### Elastic constant C33 and transverse speed of sound across crystals that contain germanium, calculated values

Below are the elastic constant C33 and transverse speed of sound for 13 crystals that contain germanium. All values come from PET-MAD-S 1.6 calculations that I ran in UPET 0.3.1.

```
crystal,C33 (GPa),transverse speed of sound (km/s)
MgGeN2 (R-3m),480.93,5.289
GeSiC2 (I-42d),343.54,5.955
GePbC2 (P3m1),306.65,3.224
Ti2Pt2SiGe (R3m),281.12,2.694
Cd2SiGeO6 (R3),260.50,3.163
Ge2SnN4 (I-42d),200.25,3.683
CaMoGeO6 (P312),121.38,3.297
Sc2GeTe (R-3m),121.24,3.063
SrMoGeO6 (P312),118.24,3.003
GeO2 (P3_121),106.13,2.488
Ge2SnTe2Se (P-3m1),69.67,2.167
GeTe (R3m),31.73,2.018
GeSe (R3m),25.37,2.017
```

Of all entries, MgGeN2 shows the highest elastic constant C33 (480.93 GPa), while GeSe shows the lowest elastic constant C33 (25.37 GPa). In general, a higher elastic constant C33 goes with a higher transverse speed of sound in this set, with some exceptions.

One exception is Ti2Pt2SiGe: its elastic constant C33 is higher than that of CaMoGeO6 (281.12 GPa against 121.38 GPa), yet its transverse speed of sound is lower (2.694 km/s against 3.297 km/s). GePbC2 and Ge2SnN4 do not follow the tendency either. With 306.65 GPa against 200.25 GPa, GePbC2 has the higher elastic constant C33, but its transverse speed of sound is lower, at 3.224 km/s compared with 3.683 km/s for Ge2SnN4. Mean elastic constant C33: 74.21 GPa for the 3 crystals that contain tellurium, 224.41 GPa for the others.